# Computed values: volume per atom, formation energy and effective hole mass of crystals that contain iodine

Below you will find 6 crystals that contain iodine. Their volume per atom, formation energy and effective hole mass were calculated with rSCAN, and VASP was the program used.

\begin{tabular}{lrrrr}
\hline
crystal & structure & volume per atom (Å³) & formation energy (eV/atom) & hole mass (mₑ) \\
\hline
TlPbI3 & cubic perovskite & 49.08 & -0.757 & 0.1 \\
CsSnI2Br & P4/mmm & 45.81 & -1.244 & 0.1 \\
NaSr2AsI2 & P-6m2 & 35.93 & -1.578 & 1.1 \\
CsSr2AsI2 & P-6m2 & 41.30 & -1.643 & 1.0 \\
RbSr2AsI2 & P-6m2 & 39.73 & -1.644 & 1.0 \\
KSr2AsI2 & P-6m2 & 38.45 & -1.648 & 1.0 \\
\hline
\end{tabular}

- As a general pattern, the volume per atom tends to be larger where the formation energy is higher. Some crystals may not follow it.
- Looking closely, NaSr2AsI2 and RbSr2AsI2 do not fit the pattern. The formation energy is -1.578 eV/atom for NaSr2AsI2 and -1.644 eV/atom for RbSr2AsI2, while the volume per atom is 35.93 Å³ for NaSr2AsI2 and 39.73 Å³ for RbSr2AsI2, so the volume per atom of NaSr2AsI2 is smaller.
- Consider the series NaSr2AsI2 -1.578 eV/atom, KSr2AsI2 -1.648 eV/atom, RbSr2AsI2 -1.644 eV/atom, CsSr2AsI2 -1.643 eV/atom. From one crystal to the next, a single element is replaced by the one below it in the same group, yet the formation energy follows no single direction.